## A table of gap between filled and empty levels, distance to the site's neighbours and change in volume per atom for germanium-doped crystals that contain sulfur

In this example we look at 8 germanium-doped crystals that contain sulfur. For each of them the table gives the gap between filled and empty levels, distance to the site's neighbours and change in volume per atom, all calculated with PBEsol using the unnamed plane-wave code.

| crystal | crystal structure | defect | gap between filled and empty levels (eV) | mean distance to neighbours (Å) | change in volume (%) |
|---|---|---|---|---|---|
| ZnAg2SiS4 | Pc | Ge-doped, cell of 32 atoms | 1.466 | 2.2358 | 0.9 |
| BeAg2SnS4 | I-4 | Ge-doped, cell of 32 atoms | 0.949 | 2.2572 | -1.7 |
| CdS | wurtzite | Ge-doped, cell of 48 atoms | 0.273 | 2.6254 | 0.7 |
| In4CdSb4S | R3m | Ge-doped, cell of 30 atoms | 0.000 | 2.6054 | -1.4 |
| Ga2Ag2TeS3 | C2 | Ge-doped, cell of 32 atoms | 0.000 | 2.4790 | 1.0 |
| In2Ag2Se3S | C2 | Ge-doped, cell of 32 atoms | 0.000 | 2.4913 | -0.6 |
| Cu2ZnSnS4 | I-4 | Ge-doped, cell of 32 atoms | 0.000 | 2.5566 | 2.2 |
| Ag3AsS4 | Pmn2_1 | Ge-doped, cell of 32 atoms | 0.000 | 2.2353 | -0.2 |

It is worth checking whether the gap between filled and empty levels and the distance to the site's neighbours are related, but in this table there is no clear connection between them. If we sort the table by distance to the site's neighbours, Ge-doped CdS comes out on top with 2.6254 Å, and Ge-doped Ag3AsS4 sits at the bottom with 2.2353 Å. Averaged over the 5 crystals that contain silver, the distance to the site's neighbours is 2.3397 Å. For all the other crystals, the average is 2.5958 Å.